### A table of elastic constant C33, volume per atom and density for crystals that contain aluminium

Below are calculated values of the elastic constant C33, volume per atom and density for 8 crystals that contain aluminium, obtained with PET-MAD-S 1.6 in UPET 0.3.1.

| crystal | C33 (GPa) | volume per atom (Å³) | density (g/cm³) |
|---|---|---|---|
| AlInSbAs (P3m1) | 111 | 28.916 | 4.9 |
| K2AlF5 (P4/mmm) | 124 | 16.030 | 2.6 |
| AlGa4As4N (R3m) | 176 | 20.158 | 5.1 |
| AlGaPN (R3m) | 258 | 15.463 | 3.8 |
| Ti3Al2Mo3C4 (P-3m1) | 284 | 12.420 | 5.9 |
| Nb6AlSiC4 (P-6m2) | 302 | 13.298 | 6.9 |
| GaAlN2 (P3m1) | 382 | 10.904 | 4.7 |
| ZrAlN2 (R-3m) | 555 | 10.268 | 5.9 |

- ZrAlN2 stands out with the highest elastic constant C33, 555 GPa, whereas the lowest value, 111 GPa, is found for AlInSbAs.
- The elastic constant C33 tends to run against the volume per atom, being lower for most crystals whose volume per atom is larger.
- AlGa4As4N and K2AlF5 run against this tendency. Although the volume per atom of AlGa4As4N is larger, 20.158 Å³ as against 16.030 Å³, its elastic constant C33 (176 GPa) is higher than that of K2AlF5 (124 GPa).
- The 4 crystals that contain nitrogen have a mean elastic constant C33 of 343 GPa, compared with 205 GPa for the others.

Calculations of this kind leave open whether every crystal here can be made, and some of them exist only on paper.